For 11 crystals of space group Cm that contain sulfur, the effective electron mass, effective hole mass and band gap were calculated with GLLB-SC, using GPAW, and are collected in the table that follows. The crystal structures used here had previously been relaxed with r2SCAN. The mean atomic mass requires no calculation of the kind described above, since it is fixed by the formula.

```
crystal	electron mass (mₑ)	hole mass (mₑ)	band gap (eV)	mean atomic mass (u)
Cd4TeSe2S	0.11	0.3	1.0	95.9
Cd3HgSe2S2	0.09	0.3	1.1	95.0
Ge5Te4S	0.25	0.3	0.9	90.6
Cd5HgS6	0.14	0.3	1.8	79.6
Zn4TeSeS2	0.16	0.4	1.7	66.5
Zn3HgSe2S2	0.12	0.4	1.5	77.3
MgCd5S6	0.20	0.5	2.8	64.9
Tl3AsSe2S	0.40	0.5	1.7	125.4
Zr2Hf2SeS7	0.37	0.6	1.4	70.2
Mg5CdSe4S2	0.26	0.7	4.6	51.2
Tl3AsSeS2	0.74	0.7	2.1	118.7
```

On the whole, crystals with a larger effective electron mass also have a larger effective hole mass. Consider, as a counterexample, Ge5Te4S and Zn3HgSe2S2. The effective electron mass is 0.25 mₑ for Ge5Te4S and 0.12 mₑ for Zn3HgSe2S2, whereas the effective hole mass is 0.3 mₑ and 0.4 mₑ, so the effective hole mass of Ge5Te4S is smaller despite its larger effective electron mass. The effective electron mass ranges from 0.09 mₑ for Cd3HgSe2S2 to 0.74 mₑ for Tl3AsSeS2. The 3 crystals that contain mercury have a mean effective electron mass of 0.12 mₑ, the others one of 0.31 mₑ.

Whether each of these crystals can be made is not settled by calculations of this kind. Some of them exist only on paper.